**Survey of distance to the site's neighbours, maximum atomic spin moment and density of states near the Fermi level across point defects in crystals that contain platinum**

This section reports calculated distance to the site's neighbours, maximum atomic spin moment and density of states near the Fermi level for 14 point defects in crystals that contain platinum. All values come from PBEsol calculations carried out in VASP.

\begin{tabular}{lrrrrr}
\hline
crystal & crystal structure & defect & mean distance to neighbours (Å) & max. spin moment of an atom (μB) & DOS within 0.4 eV of the Fermi level (states/eV per atom) \\
\hline
PtTe & NiAs type & Mn-doped, cell of 32 atoms & 2.786 & 3.6 & 0.54 \\
PtRu & R-3m & Co-doped, +1\% biaxial strain in the (0001) plane, cell of 32 atoms & 2.722 & 1.7 & 1.30 \\
Fe3Pd3Pt2 & P-4m2 & 12.5\% Zn & 2.685 & 3.0 & 0.91 \\
Co2Pt3Ir & P-3m1 & 16.7\% Pd & 2.676 & 1.9 & 1.23 \\
Fe3Co5Pt8 & Amm2 & 20\% Mn & 2.672 & 3.4 & 1.03 \\
NiPt & P4/mmm & Au-doped, cell of 32 atoms & 2.657 & 0.7 & 1.44 \\
Mn2Pt2SnSb & R3m & 12.5\% Cr & 2.654 & 3.7 & 0.44 \\
Fe4CoNiPt2 & Cm & 25\% Ag & 2.639 & 2.8 & 0.89 \\
FeNi6Pt & P4/mmm & 8.33\% Au & 2.622 & 2.8 & 1.15 \\
FeCoNiPt & P2/m & 12.5\% Zn & 2.600 & 2.9 & 0.98 \\
MnNi6Pt & Fm-3m & Mg-doped, cell of 32 atoms & 2.562 & 3.4 & 1.21 \\
NiCu6Pt & P4/mmm & Fe-doped, cell of 32 atoms & 2.546 & 2.8 & 0.62 \\
Fe6Co2Ni3Pt & Amm2 & 8.33\% Ru & 2.540 & 2.6 & 1.13 \\
MnFeNi5Pt & P4/mmm & 5\% Li & 2.525 & 3.3 & 0.89 \\
\hline
\end{tabular}

Of the crystals listed, Mn2Pt2SnSb with 12.5% Cr has the largest maximum atomic spin moment, at 3.7 μB, and Au-doped NiPt the smallest maximum atomic spin moment, at 0.7 μB. Taken as a whole, the table suggests that a smaller maximum atomic spin moment usually accompanies a higher density of states near the Fermi level.

Mg-doped MnNi6Pt and Fe4CoNiPt2 with 25% Ag illustrate an exception: the density of states near the Fermi level of Mg-doped MnNi6Pt (1.21 states/eV per atom) is higher than that of Fe4CoNiPt2 with 25% Ag (0.89 states/eV per atom), but the maximum atomic spin moment of Mg-doped MnNi6Pt (3.4 μB) is larger than that of Fe4CoNiPt2 with 25% Ag (2.8 μB). A mean maximum atomic spin moment of 3.5 μB is found for the 3 crystals that contain manganese, and one of 2.6 μB for those that do not. A near match in density of states near the Fermi level, 1.23 states/eV per atom for Co2Pt3Ir with 16.7% Pd and 1.21 states/eV per atom for Mg-doped MnNi6Pt, does not carry over to the maximum atomic spin moment, which is 1.9 μB and 3.4 μB respectively.